## A computational survey of Fermi velocity, volume per atom and formation energy in crystals that contain germanium

The table below summarises the Fermi velocity, volume per atom and formation energy of 7 crystals that contain germanium. All values were obtained from LDA calculations performed in the unnamed code.

```
crystal     structure  mean Fermi velocity (×10⁵ m/s)  volume per atom (Å³)  formation energy (eV/atom)
Mo2GeC           P3m1                           1.579                14.414                        0.42
LaCo2Ge          R-3m                           2.866                16.848                       -0.43
TiGe             R-3m                           3.810                15.343                       -0.39
CaGe             Cmcm                           4.053                23.046                       -0.76
BaGe        NiAs type                           4.295                33.839                       -0.09
Si2GeC           P3m1                           5.230                14.678                        0.34
CuGeAs   half-Heusler                           5.279                16.796                        0.09
```

A larger volume per atom is, for the most part, accompanied by a lower formation energy. Comparing BaGe with LaCo2Ge illustrates a departure from the trend. With a volume per atom of 33.839 Å³ against 16.848 Å³, BaGe might be expected to follow the pattern, yet its formation energy of -0.09 eV/atom is higher than the -0.43 eV/atom found for LaCo2Ge. The formation energy is highest for Mo2GeC, at 0.42 eV/atom, and lowest for CaGe, at -0.76 eV/atom.